Below you'll find lattice thermal conductivity at 300 K, minimum direct gap and mean nearest-neighbour distance of 15 crystals that contain aluminium, as calculated with r2SCAN in the unnamed plane-wave code.

```
crystal        structure  lattice thermal conductivity at 300 K (W/(m K))  minimum direct gap (eV)  mean nearest-neighbour distance (Å)
AlP             P4_2/mnm                                            53.37                    2.203                                 2.36
Sc2Al2InN5          C2/m                                             6.17                    2.429                                 2.09
Al2Ga2InAs5         Imm2                                            20.83                    1.178                                 2.48
Al2Ga3P5            Imm2                                            42.43                    1.912                                 2.36
AlIn5As3P3          P3m1                                            23.55                    0.792                                 2.54
AlP          zinc blende                                           107.06                    3.908                                 2.37
NbAlO4              C2/m                                            16.66                    4.267                                 1.86
AlGa3P4             P3m1                                            64.00                    1.889                                 2.36
Al4CdAs4Te           R3m                                            12.04                    1.271                                 2.50
Al2SbAs           Pmn2_1                                            40.92                    1.221                                 2.51
AlGa2SbAs2          P3m1                                            26.09                    0.269                                 2.49
Al5AsP4             Imm2                                            49.08                    1.776                                 2.38
Al6Sb5P             Pmm2                                            28.73                    1.022                                 2.57
AlGa3Sb4            P3m1                                            31.95                    0.451                                 2.66
Al2Ga2InN5          Imm2                                            79.44                    1.918                                 1.95
```

For AlGa2SbAs2 the minimum direct gap is 0.269 eV, the smallest in the set, whereas NbAlO4 reaches 4.267 eV, the largest. In general, a larger minimum direct gap goes with a smaller mean nearest-neighbour distance in this table. AlP (zinc blende) goes against this: its minimum direct gap is larger than that of Al2Ga2InN5 (3.908 eV against 1.918 eV), yet its mean nearest-neighbour distance is larger, 2.37 Å against 1.95 Å. For the 4 entries that contain antimony, the mean minimum direct gap comes to 0.741 eV. The remaining crystals average 2.140 eV.

Some of the crystals listed exist only on paper, and calculations of this kind do not settle whether all of them can be made.